Results for point defects in crystals that contain oxygen: gap between filled and empty levels, defect formation energy and maximum shift of a host atom

Quantum ESPRESSO 7.5 was used to calculate gap between filled and empty levels, defect formation energy and maximum shift of a host atom at the PBEsol level for 6 point defects in crystals that contain oxygen, and the table reports the values obtained.

| crystal | crystal structure | defect | gap between filled and empty levels (eV) | defect formation energy (eV) | max. shift of a host atom (Å) |
|---|---|---|---|---|---|
| AlGaIn2O6 | P-6m2 | O interstitial, cell of 31 atoms | 2.1 | 1.80 | 0.795 |
| CdO | rock salt | Cd interstitial, cell of 33 atoms | 0.0 | 6.16 | 0.545 |
| TiO2 | I4_1/amd | Ti vacancy, cell of 29 atoms | 0.0 | 6.29 | 0.423 |
| MgZnO2 | P-4m2 | Zn vacancy, cell of 31 atoms | 0.0 | 6.12 | 0.243 |
| NaLiTaNbO6 | C2 | O vacancy (site 2 of 3), cell of 29 atoms | 1.0 | 5.77 | 0.196 |
| LaYAl2O6 | R32 | La-on-Y antisite, cell of 40 atoms | 4.4 | −0.03 | 0.114 |

A higher defect formation energy is mostly accompanied by a smaller gap between filled and empty levels. Conditions: neutral defects. Reference for exchanged atoms: the pure elements.